**Films with (11-20) faces: mean nearest-neighbour distance, surface energy and work function**

Listed here are 19 films with (11-20) faces together with their mean nearest-neighbour distance, surface energy and work function. The values were computed with PBE in GPAW.

```
crystal,crystal structure,film,mean nearest-neighbour distance (Å),surface energy (J/m²),work function (eV)
GaAs(11-20),NiAs type,3.8 Å,2.632,0.2,5.384
AuSbTe2(11-20),R3m,6.2 Å,2.797,0.3,4.682
RhGe(11-20),wurtzite,3.7 Å,2.461,0.3,4.774
MnTe(11-20),NiAs type,6.3 Å,2.704,0.5,4.487
CaGe2(11-20),CdI2 type,6.1 Å,2.780,0.7,3.953
AgAu(11-20),WC type,8.8 Å,2.828,0.8,4.574
Al(11-20),hcp,4.3 Å,2.739,0.9,4.137
B2SbP(11-20),P3m1,5.2 Å,1.987,1.0,5.362
CaAlSi(11-20),P-6m2,6.3 Å,2.676,1.0,3.999
TaS(11-20),WC type,9.8 Å,2.502,1.1,3.997
GeC(11-20),R-3m,8.1 Å,1.732,1.3,4.534
NaCoO2(11-20),P6_3/mmc,5.9 Å,1.957,1.4,3.111
TiAlCu(11-20),P3m1,4.2 Å,2.558,1.4,4.046
CoNiSi4(11-20),R-3m,7.6 Å,2.327,1.5,4.948
Co2NiSi6(11-20),P-3m1,7.6 Å,2.319,1.6,4.970
CoRh(11-20),WC type,5.3 Å,2.472,2.3,4.531
ZrRuN2(11-20),R-3m,6.6 Å,2.114,2.6,3.992
Nb2BP(11-20),P6_3/mmc,8.4 Å,2.289,2.8,4.048
MoB2(11-20),R-3m,6.0 Å,1.885,3.0,4.779
```

Among these crystals the work function is largest for GaAs(11-20) (5.384 eV) and smallest for NaCoO2(11-20) (3.111 eV). Within this set, the work function gives no clear indication of the surface energy. With a work function of 4.574 eV, AgAu(11-20) is close to CoRh(11-20) (4.531 eV). The surface energy of the two is nonetheless quite different, 0.8 J/m² for AgAu(11-20) and 2.3 J/m² for CoRh(11-20).